Effective hole mass and minimum direct gap of crystals of three elements

We used FLEUR MaX-R8.1 with LDA (VWN) to calculate the effective hole mass and minimum direct gap of 12 crystals of three elements. The table shows what came out. The structures we used were relaxed beforehand with a different method, PBE.

```
crystal           hole mass (mₑ)  minimum direct gap (eV)
Sr3PbF8 (Pm-3m)             2.54                     5.52
ZrHfO4 (R-3m)               0.70                     3.45
YTaO4 (P-4m2)               1.33                     2.71
SiGeS4 (I-4)                1.23                     2.34
Sc2SO2 (I4/mmm)             0.62                     2.17
Zr3GeO8 (Cmmm)              2.08                     2.09
Al3As2P (I-4m2)             0.25                     1.75
GaAlP2 (P-4m2)              0.25                     1.56
BiHS (P4/nmm)               0.47                     1.21
TiSi2C3 (I-4m2)             0.70                     0.80
LiCuS (P6_3/mmc)            0.26                     0.71
AlGa2As3 (Imm2)             0.08                     0.46
```

Of all the crystals in the table, Sr3PbF8 has the largest effective hole mass (2.54 mₑ) and AlGa2As3 the smallest (0.08 mₑ). Crystals with a larger minimum direct gap mostly also have a larger effective hole mass. ZrHfO4 and Zr3GeO8 depart from this pattern. The minimum direct gap is larger for ZrHfO4 (3.45 eV) than for Zr3GeO8 (2.09 eV), yet the effective hole mass of ZrHfO4, at 0.70 mₑ, is smaller than the 2.08 mₑ found for Zr3GeO8. We split the table into the 3 crystals that contain aluminium and the others. The mean effective hole mass is 0.19 mₑ for the first group and 1.10 mₑ for the second.